**Density of states near the Fermi level, volume per atom and density of crystals that contain aluminium**

For 19 crystals that contain aluminium, we calculated the density of states near the Fermi level, volume per atom and density with LDA in GPAW, and the results are collected in the table below. The mean atomic mass is not a calculated quantity but follows directly from the chemical formula.

| crystal | structure | DOS within 0.2 eV of the Fermi level (states/eV per atom) | volume per atom (Å³) | density (g/cm³) | mean atomic mass (u) |
|---|---|---|---|---|---|
| AlPt3 | Cu3Au type | 0.65 | 14.2 | 17.84 | 153.06 |
| AlAuTe2 | P-3m1 | 0.35 | 23.3 | 8.55 | 119.79 |
| MnAlAu2 | Heusler | 0.38 | 15.2 | 12.99 | 118.97 |
| TiAlAu2 | Heusler | 0.58 | 15.9 | 12.25 | 117.20 |
| AlCo2Pb2 | P-3m1 | 0.84 | 18.1 | 10.25 | 111.85 |
| AlAgRhRu | F-43m | 1.13 | 13.9 | 10.11 | 84.71 |
| YAlAg2 | Heusler | 0.36 | 18.5 | 7.44 | 82.91 |
| Al2W | P6_222 | 0.73 | 14.8 | 8.89 | 79.27 |
| TiAlRu2 | Heusler | 0.86 | 13.4 | 8.59 | 69.25 |
| ZnAlIn | P4mm | 0.35 | 19.0 | 6.03 | 69.06 |
| Hf2TiAlC4 | Pmmm | 0.32 | 11.0 | 9.06 | 59.98 |
| NbAl | P4/mmm | 0.54 | 16.0 | 6.21 | 59.94 |
| Al2CuAg | P4mm | 0.36 | 14.4 | 6.48 | 56.34 |
| Al2HgC2 | P-3m1 | 0.11 | 12.6 | 7.33 | 55.72 |
| AlNi | P6/mmm | 0.37 | 13.3 | 5.35 | 42.84 |
| Al5Ru | Pmmm | 0.39 | 14.6 | 4.47 | 39.33 |
| SrAl4 | I4/mmm | 0.25 | 21.2 | 3.06 | 39.11 |
| VAl | Cmmm | 0.61 | 13.5 | 4.79 | 38.96 |
| Mg5Al3 | C2 | 0.43 | 19.2 | 2.18 | 25.31 |

Of all entries, AlAuTe2 has the largest volume per atom (23.3 Å³) and Hf2TiAlC4 the smallest (11.0 Å³). No clear relation between density and volume per atom is apparent in this table. Mean atomic mass in u divided by volume per atom in Å³, times 1.6605, gives the density in g/cm³. The density hardly distinguishes YAlAg2 (7.44 g/cm³) from Al2HgC2 (7.33 g/cm³), but the volume per atom does, at 18.5 Å³ and 12.6 Å³. Separating the 3 crystals that contain titanium from the rest gives mean volumes per atom of 13.4 Å³ and 16.4 Å³, respectively.

LDA usually gives volumes slightly smaller than measured, and therefore densities slightly too high.